Nitrogen interstitials in crystals that contain oxygen: calculated defect formation energy, density of states near the Fermi level and maximum shift of a host atom

We calculated the defect formation energy, density of states near the Fermi level and maximum shift of a host atom of 13 nitrogen interstitials in crystals that contain oxygen using PBEsol as implemented in VASP 6.6.1, and the results are collected in the following table.

| crystal | crystal structure | defect | defect formation energy (eV) | DOS within 0.4 eV of the Fermi level (states/eV per atom) | max. shift of a host atom (Å) |
|---|---|---|---|---|---|
| Ta6O | C2/m | N interstitial, cell of 29 atoms | -2.3 | 0.52 | 0.24 |
| CsO2 | I4/mmm | N interstitial, cell of 25 atoms | -1.1 | 1.18 | 1.41 |
| Nb2CO | R-3m | N interstitial, cell of 29 atoms | -0.3 | 0.32 | 0.57 |
| Ti2NO | R-3m | N interstitial, cell of 29 atoms | 2.1 | 0.41 | 0.48 |
| NaTi2O4 | spinel | N interstitial, cell of 29 atoms | 2.5 | 0.32 | 1.12 |
| Li3Cu2O4 | C2/m | N interstitial, cell of 28 atoms | 2.5 | 0.22 | 0.78 |
| CuO | P4_2/mmc | N interstitial, cell of 33 atoms | 2.7 | 0.51 | 1.02 |
| HfVO4 | Cmmm | N interstitial, cell of 25 atoms | 2.8 | 0.31 | 0.70 |
| NbVO4 | P-42_1m | N interstitial, cell of 25 atoms | 3.1 | 0.38 | 1.04 |
| RuO2 | P4_2/mnm | N interstitial, +1% biaxial strain in the (001) plane, cell of 25 atoms | 3.5 | 0.59 | 0.99 |
| TiIrO4 | Cmmm | N interstitial, cell of 25 atoms | 3.6 | 0.33 | 0.90 |
| IrO2 | P4_2/mnm | N interstitial, cell of 25 atoms | 3.6 | 0.44 | 1.26 |
| VO2 | P4_2/mnm | N interstitial, cell of 25 atoms | 3.6 | 0.50 | 0.73 |

Of all entries, the N interstitial in CsO2 shows the highest density of states near the Fermi level, 1.18 states/eV per atom, and the N interstitial in Li3Cu2O4 the lowest, 0.22 states/eV per atom. Within this table, the maximum shift of a host atom and the density of states near the Fermi level show no clear relation to each other. We treat the defects as neutral and give their energies for the exchange of atoms with the pure elements.